This report covers 7 crystals that contain tellurium. Their elastic constant C33, elastic constant C13 and mean nearest-neighbour distance were obtained from SevenNet-l3i5 calculations carried out with SevenNet 0.13.0.

\begin{tabular}{lrrr}
\hline
crystal & C33 (GPa) & C13 (GPa) & mean nearest-neighbour distance (Å) \\
\hline
ZnCoTeO (R3m) & 167.10 & 83 & 2.0697 \\
Zn3Te2S (I-4m2) & 70.69 & 44 & 2.5444 \\
Zn4Te2SeS (P4/mmm) & 71.87 & 42 & 2.6704 \\
AlAgTeS (R3m) & 88.43 & 48 & 2.6774 \\
NaBiTeO (P4/nmm) & 74.19 & 32 & 2.7039 \\
Mg2Mn2Te3Se (P3m1) & 73.31 & 30 & 2.8587 \\
LiAlTe2 (R-3m) & 61.35 & 20 & 2.8726 \\
\hline
\end{tabular}

The mean nearest-neighbour distance and the elastic constant C13 broadly run against each other here. Where the mean nearest-neighbour distance is larger, the elastic constant C13 is mostly lower. Compare AlAgTeS with Zn3Te2S. Although AlAgTeS has a larger mean nearest-neighbour distance (2.6774 Å versus 2.5444 Å), its elastic constant C13 is higher (48 GPa versus 44 GPa). These results do not establish that all of the crystals can be made. Some of them have so far existed only on paper.